# Point defects in crystals that contain magnesium compared by maximum gap near the Fermi level, change in volume per atom, maximum atomic spin moment and distance to the site's neighbours

We calculated the maximum gap near the Fermi level, change in volume per atom, maximum atomic spin moment and distance to the site's neighbours of 8 point defects in crystals that contain magnesium with PBEsol in VASP, and the results are listed below.

| crystal | crystal structure | defect | max. gap near the Fermi level (eV) | change in volume (%) | max. spin moment of an atom (μB) | mean distance to neighbours (Å) |
|---|---|---|---|---|---|---|
| MgGeO3 | C2/m | 25% In | 2.413 | 4.744 | 0.34 | 2.02 |
| Mg4AsCl5 | P-62m | Te-doped, cell of 30 atoms | 1.672 | 3.524 | 0.42 | 2.74 |
| Mg4Zn3O7 | R3m | 8.33% Ag | 1.250 | 1.765 | 0.38 | 2.26 |
| Ba2MgB2O6 | R-3m | 12.5% Si | 2.118 | 1.353 | 0.17 | 1.62 |
| MgZnO2 | Pmn2_1 | 6.25% N, +1% biaxial strain in the (001) plane | 1.200 | 0.145 | 0.41 | 1.99 |
| SrMg2N2 | P4mm | 8.33% Cu | 1.029 | -0.580 | 0.18 | 2.23 |
| MgSe | zinc blende | Fe-doped, cell of 54 atoms | 1.211 | -0.626 | 3.27 | 2.45 |
| Mg2SiO4 | Imma | Al-doped, cell of 28 atoms | 2.885 | -1.465 | 0.10 | 1.93 |

The maximum atomic spin moment ranges from 0.10 μB for Al-doped Mg2SiO4 up to 3.27 μB for Fe-doped MgSe. A larger maximum atomic spin moment mostly goes with a larger distance to the site's neighbours here, although the trend is not strict. MgZnO2 with 6.25% N goes against this: its maximum atomic spin moment is larger than that of SrMg2N2 with 8.33% Cu (0.41 μB against 0.18 μB), yet its distance to the site's neighbours is smaller (1.99 Å against 2.23 Å).